For 8 crystals that contain lanthanum, the mean nearest-neighbour distance and density were obtained from PET-OMat-S calculations carried out with UPET 0.3.1, and the results are collected in the following table. The mean atomic mass is obtained from the formula, not from the computational results.

| crystal | mean nearest-neighbour distance (Å) | density (g/cm³) | mean atomic mass (u) |
|---|---|---|---|
| LaIr2As2 (P4/nmm) | 2.654 | 11.764 | 134.6 |
| LaGdPd4 (F-43m) | 2.913 | 10.073 | 120.3 |
| La3Al (P6_3/mmc) | 3.300 | 5.901 | 110.9 |
| La2LuYO6 (Pm) | 2.269 | 7.117 | 63.8 |
| La2TiBiO6 (P4/mmm) | 2.187 | 6.910 | 63.1 |
| LaTi2BiO6 (R32) | 2.106 | 7.193 | 54.0 |
| La2TiNiO6 (P4/mmm) | 2.085 | 6.546 | 48.0 |
| LaH2 (rutile) | 2.305 | 4.692 | 47.0 |

- Of all the entries, LaIr2As2 shows the highest density (11.764 g/cm³) and LaH2 the lowest (4.692 g/cm³).
- A higher density is usually accompanied by a higher mean atomic mass in this table.
- Not every pair follows the trend. LaTi2BiO6, whose density is higher than that of La3Al (7.193 g/cm³ versus 5.901 g/cm³), has a mean atomic mass of 54.0 u, which is lower than the 110.9 u found for La3Al.
- In spite of heavier atoms, La3Al falls below LaTi2BiO6 in density, since the volume per atom of La3Al, 31.2 Å³, is greater than that of LaTi2BiO6, 12.5 Å³.

The calculations say nothing about whether all of these crystals can be prepared, and some of them have so far existed only on paper.